## Distance to the site's neighbours and maximum gap near the Fermi level of rhenium-doped crystals that contain oxygen

Each row of the table is one of 8 rhenium-doped crystals that contain oxygen. The columns give the distance to the site's neighbours and maximum gap near the Fermi level. These are results of r2SCAN calculations in the unnamed plane-wave code.

| crystal | crystal structure | defect | mean distance to neighbours (Å) | max. gap near the Fermi level (eV) |
|---|---|---|---|---|
| MgO | rock salt | Re-doped, cell of 54 atoms | 2.18 | 3.396 |
| LaNbO4 | I4_1/a | Re-doped, cell of 48 atoms | 1.85 | 2.479 |
| MgMn2O8 | – | Re-doped, sheet, cell of 33 atoms | 1.72 | 2.211 |
| ZrO2 | P4_2/nmc | Re-doped, cell of 48 atoms | 1.98 | 2.144 |
| ScTaO4 | P2/c | Re-doped, cell of 24 atoms | 1.98 | 2.070 |
| LiNbO3 | R3c | Re-doped, cell of 70 atoms | 2.09 | 1.936 |
| TaNO | C2/m | Re-doped, cell of 36 atoms | 2.02 | 1.898 |
| Bi2SeO2 | I4/mmm | Re-doped, cell of 45 atoms | 1.93 | 0.355 |

The largest maximum gap near the Fermi level in the table belongs to Re-doped MgO, at 3.396 eV. The smallest belongs to Re-doped Bi2SeO2, at 0.355 eV. Sort the crystals by distance to the site's neighbours. The maximum gap near the Fermi level then follows no clear trend.